Crystals that contain cadmium: minimum direct gaps

This table gives calculated values of minimum direct gaps for 10 crystals that contain cadmium. The calculations were done with PBE in Elk 10.4.9. The crystal structures used here had already been relaxed with PBEsol, which is a different method. Bear in mind that the mean atomic mass needs no calculation of this kind, since it comes straight from the formula.

| crystal | structure | minimum direct gap (eV) | mean atomic mass (u) |
|---|---|---|---|
| ZnCdF4 | Cmmm | 3.1 | 42.3 |
| Zn3CdSeS3 | R3m | 1.5 | 60.5 |
| CdS | zinc blende | 1.1 | 72.2 |
| CdSiAs2 | I-42d | 0.6 | 72.6 |
| Na3LuCdSe4 | P-43m | 1.3 | 74.7 |
| BaCdPF | P4/nmm | 1.1 | 74.9 |
| Cd2SeS | P3m1 | 0.8 | 84.0 |
| MgCdTe2 | R3m | 1.4 | 98.0 |
| BaCdBiF | P4/nmm | 0.2 | 119.4 |
| CdTe | P6_222 | 0.2 | 120.0 |

In most cases, a crystal whose mean atomic mass is higher has a smaller minimum direct gap. Compare MgCdTe2 with CdSiAs2. Although MgCdTe2 has the higher mean atomic mass of the two (98.0 u and 72.6 u), its minimum direct gap of 1.4 eV is larger than the 0.6 eV of CdSiAs2.